## Computed mean nearest-neighbour distance, band gap, density and formation energy of crystals that contain scandium

The table below lists the mean nearest-neighbour distance, band gap, density and formation energy of 14 crystals that contain scandium, calculated with r2SCAN in GPAW 26.7.0.

```
crystal      structure  mean nearest-neighbour distance (Å)  band gap (eV)  density (g/cm³)  formation energy (eV/atom)
ScTlF4          P4/mmm                                2.184           4.88              5.1                     -3.4461
LaScTa2O8          I-4                                1.958           4.31              7.5                     -3.4008
Sc2SiGeO7           Cm                                1.754           5.00              3.8                     -3.0703
ScNbPb2O6         Pmm2                                2.026           2.71              7.7                     -2.5194
YSc5N6          P4/mmm                                2.226           0.32              4.6                     -2.1142
Ba2ScNbS6        Fm-3m                                2.653           0.32              4.1                     -1.9440
ScAlN2          P4/nmm                                2.008           0.66              4.2                     -1.6983
ScAgTeS           Pmm2                                2.575           0.23              5.5                     -1.0739
ScAl2InN4        I-4m2                                2.033           2.37              5.4                     -1.0700
ScNi2      cubic Laves                                2.563           0.00              6.7                     -0.5024
ScFeCo            Imma                                2.586           0.00              6.2                     -0.3049
ScAl2B5P8           Cm                                2.079           0.62              2.8                     -0.2657
ScHf5            P-62m                                3.128           0.00             11.5                     -0.0119
ScSn2      cubic Laves                                3.180           0.00              6.1                      0.0647
```

As a rule, though not without exceptions, a larger mean nearest-neighbour distance goes together with a smaller band gap in this table. An exception is ScTlF4: its mean nearest-neighbour distance (2.184 Å) is larger than that of ScAlN2 (2.008 Å), yet its band gap (4.88 eV) is larger than that of ScAlN2 (0.66 eV). Ba2ScNbS6 and ScNi2 do not follow the tendency either. For Ba2ScNbS6 the mean nearest-neighbour distance is larger (2.653 Å, as opposed to 2.563 Å for ScNi2), whereas its band gap is larger, 0.32 eV compared with 0.00 eV. A mean band gap of 4.01 eV is found for the 3 crystals that contain oxygen, compared with 0.85 eV for the remainder.